In the table, 13 crystals that contain magnesium are given with their minimum direct gap and mean nearest-neighbour distance, which were obtained from r2SCAN+D4 calculations in VASP.

<table>
<tr><th>crystal</th><th>structure</th><th>minimum direct gap (eV)</th><th>mean nearest-neighbour distance (Å)</th></tr>
<tr><td>MgCdO2</td><td>P3m1</td><td>1.256</td><td>2.02</td></tr>
<tr><td>MgB2H8</td><td>P4_2nm</td><td>5.789</td><td>1.29</td></tr>
<tr><td>KMgSb</td><td>P4/nmm</td><td>1.735</td><td>3.15</td></tr>
<tr><td>NaMgSb</td><td>P4/nmm</td><td>1.622</td><td>2.98</td></tr>
<tr><td>MgCd2Te2Se</td><td>Cm</td><td>1.575</td><td>2.67</td></tr>
<tr><td>BaMg2As2</td><td>P-3m1</td><td>2.055</td><td>2.82</td></tr>
<tr><td>MgCl2</td><td>CdI2 type</td><td>6.458</td><td>2.49</td></tr>
<tr><td>MgHgS2</td><td>P-4m2</td><td>1.543</td><td>2.47</td></tr>
<tr><td>MgCl2</td><td>P-4m2</td><td>5.770</td><td>2.34</td></tr>
<tr><td>NaMgAs</td><td>P4/nmm</td><td>1.740</td><td>2.76</td></tr>
<tr><td>Mg6SbPN2</td><td>P4/mmm</td><td>1.660</td><td>2.27</td></tr>
<tr><td>MgSiAs2</td><td>Pna2_1</td><td>1.972</td><td>2.40</td></tr>
<tr><td>MgZn3Se4</td><td>P3m1</td><td>2.096</td><td>2.46</td></tr>
</table>

- The largest minimum direct gap in the table is found for MgCl2 (CdI2 type) (6.458 eV), the smallest for MgCdO2 (1.256 eV).
- Between minimum direct gap and mean nearest-neighbour distance, no clear connection can be made out for these crystals.
- The minimum direct gap of MgB2H8, 5.789 eV, is close to that of MgCl2 (P-4m2), 5.770 eV. The mean nearest-neighbour distance, however, is 1.29 Å for MgB2H8 and 2.34 Å for MgCl2 (P-4m2).